### The maximum atomic spin moment, mean nearest-neighbour distance and density of states near the Fermi level of single layers

Calculations with PBE in SIESTA 5.4.2 have given us the maximum atomic spin moment, mean nearest-neighbour distance and density of states near the Fermi level of 14 single layers, which are set out in the table below.

```
crystal   max. spin moment of an atom (μB)  mean nearest-neighbour distance (Å)  DOS within 0.2 eV of the Fermi level (states/eV per atom)
ZrVSe2S2                              1.23                                2.490                                                      0.519
FeCuCl4                               3.80                                2.431                                                      0.578
CoPd5I2                               2.34                                2.725                                                      1.240
VSnS4                                 0.93                                2.444                                                      0.436
ZnNiPCl                               1.18                                2.291                                                      0.669
CoPd5Br2                              2.33                                2.700                                                      1.232
FeCuO4                                2.18                                1.860                                                      0.305
FeNiO4                                1.93                                1.881                                                      0.358
VSnSe3S                               1.05                                2.498                                                      0.474
CrSeS                                 2.64                                2.403                                                      0.673
FeI2                                  3.52                                2.835                                                      1.128
CoPd5Cl2                              2.33                                2.629                                                      1.185
PtMoTe4                               0.73                                2.725                                                      0.655
FeCl2                                 3.54                                2.479                                                      0.852
```

- Among these crystals, CoPd5I2 has the highest density of states near the Fermi level, at 1.240 states/eV per atom, while FeCuO4 has the lowest, at 0.305 states/eV per atom.
- As the density of states near the Fermi level becomes higher, the mean nearest-neighbour distance generally becomes larger as well, though a few crystals may depart from this pattern.
- The comparison between CrSeS and VSnSe3S runs the other way. Although the density of states near the Fermi level of CrSeS is higher, at 0.673 states/eV per atom against 0.474 states/eV per atom, its mean nearest-neighbour distance is smaller, at 2.403 Å against 2.498 Å.
- If we group together the 3 crystals that contain palladium, their mean density of states near the Fermi level comes to 1.219 states/eV per atom, while the other crystals average 0.604 states/eV per atom.